Table of band gaps for crystals of two elements

Listed here are 7 crystals of two elements with their band gaps, calculated at the PBE0@PBE level using GPAW. The structures used here had previously been relaxed with PBEsol. The mean atomic mass follows directly from the formula and does not depend on the calculations.

```
crystal   structure  band gap (eV)  mean atomic mass (u)
Si3N4         I-43d            6.2                 20.04
MgS        wurtzite            5.2                 28.18
Nb2O5          Cmmm            4.1                 37.97
ZrO2       P4_2/nmc            6.8                 41.07
SrTe      rock salt            3.1                107.61
SnF2     P2_12_12_1            4.8                 52.24
SiO2       P6_3/mmc            7.9                 20.03
```

The table shows a general trend of lower mean atomic masses in crystals with larger band gaps. Compared with MgS, ZrO2 has a larger band gap, 6.8 eV against 5.2 eV. Its mean atomic mass, however, is higher: 41.07 u for ZrO2 and 28.18 u for MgS. The band gap ranges from 3.1 eV for SrTe to 7.9 eV for SiO2. The mean band gap is 6.3 eV for the 3 crystals that contain oxygen and 4.8 eV for the others.